This data set holds 6 films that contain nitrogen with their mean nearest-neighbour distance and density of states near the Fermi level, all calculated with PBE using CP2K 2026.2.

```
crystal        crystal structure                   film  mean nearest-neighbour distance (Å)  DOS within 0.2 eV of the Fermi level (states/eV per atom)
NbN(10-10)             NiAs type                  5.1 Å                               2.1371                                                       0.78
TaMoN(100)                P4/nmm                  4.6 Å                               2.0524                                                       0.72
TaN(11-20)               WC type                  5.8 Å                               2.1074                                                       0.57
TiN(001)               rock salt                  8.5 Å                               2.0439                                                       0.52
WN(11-20)                WC type                  8.6 Å                               2.1306                                                       0.52
Ta2WN3(10-10)                  –  9 Å, N at the surface                               2.0168                                                       0.44
```

A higher density of states near the Fermi level tended to go with a larger mean nearest-neighbour distance in this table. Not every pair followed it. TaMoN(100) had a higher density of states near the Fermi level than WN(11-20) (0.72 states/eV per atom against 0.52 states/eV per atom), but a mean nearest-neighbour distance of 2.0524 Å, which was smaller than the 2.1306 Å of WN(11-20). The highest density of states near the Fermi level in the table belonged to NbN(10-10) (0.78 states/eV per atom), the lowest to Ta2WN3(10-10) (0.44 states/eV per atom).